**Results for crystals that contain platinum: density of states near the Fermi level, minimum optical phonon frequency and volume per atom**

The table lists the density of states near the Fermi level, minimum optical phonon frequency and volume per atom of 6 crystals that contain platinum, calculated with PBE+D3(BJ) in VASP.

```
crystal  structure  DOS within 0.2 eV of the Fermi level (states/eV per atom)  min. optical phonon at Γ (cm⁻¹)  volume per atom (Å³)
PtPb2       I4/mmm                                                       0.61                             50.4                 24.14
PtTeS          R3m                                                       0.60                             96.7                 20.51
PtIrO4       P-3m1                                                       0.44                             29.6                 11.94
Pt3Te2      I4/mmm                                                       0.41                             26.3                 20.57
PtPbS4       P-3m1                                                       0.17                             31.7                 20.13
HfPtSe4      P-3m1                                                       0.13                             29.1                 22.40
```

A higher density of states near the Fermi level tends to go with a higher minimum optical phonon frequency in this table. The tendency does not hold between PtPb2 and PtTeS: the density of states near the Fermi level is 0.61 states/eV per atom for PtPb2 and 0.60 states/eV per atom for PtTeS, but the minimum optical phonon frequency is 50.4 cm⁻¹ for PtPb2 and 96.7 cm⁻¹ for PtTeS, so PtPb2 has the lower minimum optical phonon frequency. For PtPb2 and PtTeS, the minimum optical phonon frequency differs clearly (50.4 cm⁻¹ and 96.7 cm⁻¹), although the density of states near the Fermi level is nearly the same (0.61 states/eV per atom and 0.60 states/eV per atom).